# Calculated degree of spin polarisation near the Fermi level, formation energy, net spin moment per atom and Fermi velocity of crystals that contain iron

The table lists the degree of spin polarisation near the Fermi level, formation energy, net spin moment per atom and Fermi velocity of 13 crystals that contain iron, calculated with LDA in SIESTA.

| crystal | structure | degree of spin polarisation (%) | formation energy (eV/atom) | net moment per atom (μB) | mean Fermi velocity (×10⁵ m/s) |
|---|---|---|---|---|---|
| FePd | R-3m | 65.4 | 0.0711 | 1.563 | 4.08 |
| FeAu | R-3m | 69.0 | 0.3334 | 1.404 | 3.73 |
| HfTa2Fe | P4/mmm | 0.5 | -0.0553 | 0.112 | 3.71 |
| FeNiPt2 | P2/m | 59.2 | -0.0769 | 1.053 | 3.39 |
| Fe2NiPt | P2/m | 28.9 | -0.0210 | 1.507 | 3.12 |
| MnFe | CsCl type | 51.1 | 0.0984 | 1.454 | 3.05 |
| FeNiPd2 | P2/m | 69.8 | 0.0401 | 1.072 | 3.00 |
| FeNi2Pd | R3m | 62.6 | 0.0857 | 1.031 | 2.65 |
| FeSe | NiAs type | 38.8 | -0.0682 | 0.916 | 2.61 |
| Fe2SeO | R-3m | 45.9 | -0.4461 | 1.524 | 2.34 |
| FeCoNi | Imm2 | 29.8 | 0.0197 | 1.451 | 2.24 |
| FeIr2Sn | Heusler | 71.5 | 0.1331 | 0.886 | 1.72 |
| Mn2FeSb | F-43m | 93.0 | 0.1931 | 0.752 | 1.50 |

No crystal in the table exceeds FeAu in formation energy (0.3334 eV/atom), and none falls below Fe2SeO (-0.4461 eV/atom). A higher formation energy mostly goes with a higher degree of spin polarisation near the Fermi level in these crystals. An exception is FeCoNi: its formation energy is higher than that of FeNiPt2 (0.0197 eV/atom against -0.0769 eV/atom), yet its degree of spin polarisation near the Fermi level is lower (29.8 % against 59.2 %).